We calculated the density of states near the Fermi level and distance to the site's neighbours of 12 point defects in crystals that contain nickel with SCAN. The runs were done in VASP 6.6.1. The table shows the results.

| crystal | crystal structure | defect | DOS within 0.4 eV of the Fermi level (states/eV per atom) | mean distance to neighbours (Å) |
|---|---|---|---|---|
| NiRu | R-3m | Pt-doped, cell of 32 atoms | 1.23 | 2.611 |
| Ni | fcc | Ru-doped, cell of 27 atoms | 1.08 | 2.470 |
| Co3Ni4Pt | P4/mmm | 25% Cu | 0.85 | 2.571 |
| Nb4NiSi | P4/mcc | Pt-doped, cell of 24 atoms | 0.79 | 2.645 |
| Co2NiPt | P3m1 | 25% Fe | 0.71 | 2.589 |
| Ni3S2 | R32 | 25% Cl, −3% biaxial strain in the (0001) plane | 0.60 | 2.316 |
| Ni3S4 | Fd-3m | 16.7% Ga | 0.53 | 2.382 |
| MnFe2Ni6Pt3 | Pmm2 | 16.7% Li | 0.52 | 2.594 |
| AlNi | CsCl type | 12.5% Ga | 0.43 | 2.478 |
| NiPdGe | P4/nmm | 25% Fe | 0.36 | 2.805 |
| Al4Ni3Pt | P4/mmm | 16.7% Ag | 0.35 | 2.567 |
| Ni2PtIrSi4 | Pm | 12.5% Pd, −1% biaxial strain in the (100) plane | 0.24 | 2.614 |

The density of states near the Fermi level is highest for Pt-doped NiRu (1.23 states/eV per atom) and lowest for Ni2PtIrSi4 with 12.5% Pd (0.24 states/eV per atom). No clear tendency connects the distance to the site's neighbours with the density of states near the Fermi level in these crystals. For Ru-doped Ni, the distance to the site's neighbours is 2.470 Å and the density of states near the Fermi level is 1.08 states/eV per atom. For AlNi with 12.5% Ga, they are 2.478 Å and 0.43 states/eV per atom. So the distance to the site's neighbours matches closely, but the density of states near the Fermi level clearly differs.